The table lists the lattice parameter a and Fermi velocity of 7 crystals of the Cu3Au type, calculated with r2SCAN+D3(BJ) in VASP 6.6.1.

| crystal | a (Å) | mean Fermi velocity (×10⁵ m/s) |
|---|---|---|
| La3In | 5.04 | 3.0 |
| La3Al | 4.95 | 3.3 |
| La3Sn | 5.00 | 3.4 |
| LaIn3 | 4.74 | 6.1 |
| Ag3Au | 4.08 | 11.3 |
| InAg3 | 4.16 | 12.8 |
| MgAg3 | 4.08 | 12.8 |

A larger lattice parameter a is, for the most part, accompanied by a lower Fermi velocity. InAg3 and Ag3Au run against this tendency. The lattice parameter a of InAg3 is larger (4.16 Å against 4.08 Å), yet its Fermi velocity is higher (12.8 ×10⁵ m/s against 11.3 ×10⁵ m/s). Averaged over the 4 crystals that contain lanthanum, the Fermi velocity is 3.9 ×10⁵ m/s. For the remaining crystals the mean is 12.3 ×10⁵ m/s.